## Calculated band gaps across crystals of space group P2_1

For 15 crystals of space group P2_1, we calculated band gaps with HSE06 as implemented in VASP 6.6.1, and the results are collected below. For the structures, we relied on a prior relaxation with PBEsol. The mean atomic mass column is not a result of the calculations but follows from the formula.

| crystal | band gap (eV) | mean atomic mass (u) |
|---|---|---|
| Pd2SiGe | 0.0 | 78.39 |
| PdRuSi2 | 0.0 | 65.91 |
| Fe2SbAsS2 | 1.4 | 62.08 |
| YTaO4 | 4.6 | 55.64 |
| HfNbNO3 | 3.8 | 55.57 |
| LuNbO4 | 4.2 | 55.31 |
| ScTaO4 | 4.6 | 48.32 |
| YAlInN3 | 3.2 | 45.45 |
| K2ZnCdO3 | 2.5 | 43.43 |
| ZrNbNO3 | 3.7 | 41.02 |
| ScAlInN3 | 3.6 | 38.13 |
| SnSiO4 | 5.0 | 35.13 |
| NbAlO4 | 4.1 | 30.65 |
| TiSiO4 | 5.8 | 23.32 |
| AlPO4 | 7.3 | 20.33 |

The band gap and the mean atomic mass tend to move in opposite directions: where the band gap is larger, the mean atomic mass is mostly lower. The tendency does not hold for YTaO4 and ScAlInN3. The band gap is 4.6 eV for YTaO4 and 3.6 eV for ScAlInN3, while the mean atomic mass is 55.64 u and 38.13 u respectively, so the mean atomic mass of YTaO4 is higher. Among the crystals that contain oxygen, 10 in number, the mean band gap is 4.6 eV. For the other crystals it is 1.6 eV.